**Calculated work function and density of states near the Fermi level of films that contain nickel**

Each row holds one of 10 films that contain nickel. The columns give the work function and density of states near the Fermi level, calculated with LDA in Quantum ESPRESSO. These calculations start from structures relaxed with PBE.

| crystal | crystal structure | film | work function (eV) | DOS within 0.2 eV of the Fermi level (states/eV per atom) |
|---|---|---|---|---|
| AlNiRu2(101) | – | 8 Å, Al at the surface | 5.0 | 1.224 |
| NiSi(001) | Pnma | 14.1 Å | 4.7 | 0.425 |
| MnNiP(010) | Pnma | 6.9 Å | 4.9 | 0.867 |
| Li2Ni3H5(001) | – | 9 Å, Li at the surface | 3.2 | 0.309 |
| NiIrSi2(100) | Pmn2_1 | 7.0 Å | 5.1 | 0.513 |
| TiNiSi(100) | Pnma | 12.3 Å | 4.9 | 0.614 |
| NiRu(101) | – | 8 Å, Ni at the surface | 5.5 | 1.490 |
| ZnInNiSb(11-20) | P3m1 | 6.4 Å | 4.8 | 0.686 |
| NiAgRu2(101) | – | 8 Å, Ag at the surface | 5.0 | 1.355 |
| NiSi2(111) | fluorite | 18.9 Å | 4.7 | 0.325 |

As a rule, a larger work function comes with a higher density of states near the Fermi level. The trend is clear but not strict. NiIrSi2(100) and MnNiP(010) go against this tendency. NiIrSi2(100) has the larger work function of the two (5.1 eV against 4.9 eV). Yet its density of states near the Fermi level is lower (0.513 states/eV per atom against 0.867 states/eV per atom). Among these crystals, the work function is largest for NiRu(101) (5.5 eV). It is smallest for Li2Ni3H5(001) (3.2 eV).